The table lists the shear modulus, bulk modulus and mean nearest-neighbour distance of 14 crystals of space group P-6. All values come from calculations with PET-OMat-S in UPET.

```
crystal	shear modulus (GPa)	bulk modulus (GPa)	mean nearest-neighbour distance (Å)
Ta2NbN3	175.4	299.32	2.09
TaVCN	131.2	277.87	2.04
TaNbCN	152.8	274.74	2.11
Ti3CrMo2N6	125.4	258.43	2.01
ZrVRuN3	73.4	234.17	2.09
HfCrN2	104.8	227.27	2.01
Ta3Co3SiGe2	85.8	204.28	2.44
Ni3Mo3SiGe2	88.0	203.45	2.41
Mn3Co3AsP2	81.1	161.75	2.30
Ta2NbP3	36.5	155.50	2.44
TaNbP2	27.2	140.31	2.45
Hf3Zn2Ga3Co	34.3	114.29	2.58
SrHfZn6Ge3	32.2	69.58	2.66
Ba3Sr3V2N6	17.2	29.45	2.20
```

Crystals with a higher shear modulus tend to have a higher bulk modulus as well, though not in every case. One exception involves Ni3Mo3SiGe2 and ZrVRuN3. The shear modulus of Ni3Mo3SiGe2 (88.0 GPa) exceeds that of ZrVRuN3 (73.4 GPa), while its bulk modulus (203.45 GPa) is lower than that of ZrVRuN3 (234.17 GPa). The 7 crystals that contain nitrogen have a mean bulk modulus of 228.75 GPa, the others a mean of 149.88 GPa.